Calculated density, Fermi velocity and volume per atom of crystals of three elements

The table below lists the density, Fermi velocity and volume per atom of 10 crystals of three elements, all calculated with PBE in ABINIT.

| crystal | density (g/cm³) | mean Fermi velocity (×10⁵ m/s) | volume per atom (Å³) |
|---|---|---|---|
| CaZrSb2 (R-3m) | 5.50 | 5.818 | 28.3 |
| CaZrP2 (R-3m) | 3.78 | 5.668 | 21.2 |
| TiNbSi2 (P-6m2) | 5.23 | 5.624 | 15.6 |
| CdSiN2 (P-6m2) | 5.34 | 3.908 | 13.1 |
| TaVMo (P3m1) | 11.43 | 3.780 | 15.9 |
| TaCu2Ir (P4/mmm) | 14.55 | 3.477 | 14.3 |
| LiCoO2 (P4/mmm) | 4.94 | 2.955 | 8.2 |
| TiTaN2 (Imm2) | 10.28 | 2.482 | 10.4 |
| NbVP2 (Imm2) | 5.80 | 2.459 | 14.7 |
| Ti2CN (Pmm2) | 4.90 | 2.273 | 10.3 |

As a rule, though not without exceptions, the crystals whose volume per atom is larger are also those whose Fermi velocity is higher. Contrary to this tendency, NbVP2 has a larger volume per atom than CdSiN2 (14.7 Å³ against 13.1 Å³), while its Fermi velocity is lower (2.459 ×10⁵ m/s against 3.908 ×10⁵ m/s). As for the Fermi velocity, the two ends of the range are marked by CaZrSb2 with 5.818 ×10⁵ m/s and by Ti2CN with 2.273 ×10⁵ m/s.